Density of states near the Fermi level and formation energy of crystals that contain titanium

In the table, 14 crystals that contain titanium are given with their density of states near the Fermi level and formation energy, which were obtained from PBE calculations in GPAW. The mean atomic mass is not a calculated result but follows from the formula.

| crystal | structure | DOS within 0.2 eV of the Fermi level (states/eV per atom) | formation energy (eV/atom) | mean atomic mass (u) |
|---|---|---|---|---|
| TiW | CsCl type | 1.7 | 0.1051 | 116 |
| TiRh4W | F-43m | 1.6 | -0.0016 | 107 |
| TiTa2Al | P4/mmm | 1.1 | -0.0577 | 109 |
| TiNi3Ru3W | Pmm2 | 1.0 | -0.1932 | 89 |
| TiAl | CsCl type | 1.2 | -0.2648 | 37 |
| Ti6GaSb | P-6m2 | 1.0 | -0.3287 | 60 |
| HfTiCo4Ge4 | Cmmm | 0.7 | -0.3346 | 75 |
| TiNbAl4 | Amm2 | 0.6 | -0.3379 | 41 |
| TiMo3N4 | P-6m2 | 0.5 | -0.6802 | 49 |
| Y2TiGe2 | P4/mbm | 0.8 | -0.7326 | 74 |
| Ti2HgN2 | P4mm | 0.5 | -0.8098 | 65 |
| HfTi3N4 | Pm-3m | 0.4 | -1.6612 | 47 |
| Zr4TiN5 | C2/m | 0.4 | -1.7219 | 48 |
| Y2TiAlO6 | P4/mmm | 0.3 | -3.0172 | 35 |

In general, the formation energy is higher where the density of states near the Fermi level is higher. This does not hold for every pair. Y2TiGe2 has a higher density of states near the Fermi level than TiNbAl4 (0.8 states/eV per atom against 0.6 states/eV per atom), but a lower formation energy (-0.7326 eV/atom against -0.3379 eV/atom). For TiW, a density of states near the Fermi level of 1.7 states/eV per atom is calculated, which is the highest in the table. The lowest density of states near the Fermi level is that of Y2TiAlO6, 0.3 states/eV per atom. Among the listed crystals, 3 contain tungsten. Their mean density of states near the Fermi level is 1.4 states/eV per atom, against 0.7 states/eV per atom for the others.